### Minimum direct gap, electron affinity and mean nearest-neighbour distance of single layers that contain bismuth

The table below lists minimum direct gap, electron affinity and mean nearest-neighbour distance for 8 single layers that contain bismuth. All values were calculated with PBEsol in GPAW 26.7.0.

```
crystal    minimum direct gap (eV)  electron affinity (eV)  mean nearest-neighbour distance (Å)
Bi                            0.62                     3.5                               2.9999
ZnBiSbTe4                     0.81                     4.4                               2.9295
Bi2Se2S                       1.17                     5.1                               2.8603
KBiCl4                        2.84                     4.7                               2.7562
InGeBiSe4                     0.83                     4.9                               2.7104
BiBrO                         2.95                     4.8                               2.6001
Bi2BrClO2                     2.55                     4.7                               2.5718
BiPN2F2                       2.62                     2.7                               1.6823
```

Crystals with a larger mean nearest-neighbour distance mostly have a smaller minimum direct gap. It is a tendency, not a strict rule. Compare KBiCl4 with Bi2BrClO2. KBiCl4 has the larger mean nearest-neighbour distance of the two, 2.7562 Å against 2.5718 Å. Its minimum direct gap is still larger, 2.84 eV against 2.55 eV.